The table lists 10 crystals that contain indium with their maximum zone-centre phonon frequency without LO shift, density and formation energy. We calculate all values with PBEsol in the unnamed code.

| crystal | max. phonon at Γ, no LO shift (cm⁻¹) | density (g/cm³) | formation energy (eV/atom) |
|---|---|---|---|
| Sc2AlInO6 (R3) | 644 | 4.93 | -2.935 |
| Sc2AlInN4 (R-3m) | 673 | 5.53 | -1.235 |
| ScInSe2 (R3m) | 273 | 5.44 | -1.175 |
| Al2InB2N5 (R3m) | 1173 | 4.55 | -0.628 |
| In2Ag2TeSe3 (C2) | 200 | 5.87 | -0.327 |
| Ga2In2As3P (Pm) | 317 | 5.28 | -0.237 |
| Ga2In2Sb3As (Cm) | 229 | 5.62 | -0.117 |
| GaIn3Sb4 (Cm) | 203 | 5.66 | -0.074 |
| Ga2In2Bi3As (Pmm2) | 200 | 6.90 | 0.022 |
| InSn (NiAs type) | 126 | 6.85 | 0.074 |

- The table shows a trend. The maximum zone-centre phonon frequency without LO shift is usually lower in crystals whose density is higher.
- An exception is Sc2AlInN4 against Ga2In2As3P. Its density is higher (5.53 g/cm³ against 5.28 g/cm³), yet its maximum zone-centre phonon frequency without LO shift is higher (673 cm⁻¹ against 317 cm⁻¹).
- The maximum zone-centre phonon frequency without LO shift ranges from 126 cm⁻¹ for InSn to 1173 cm⁻¹ for Al2InB2N5.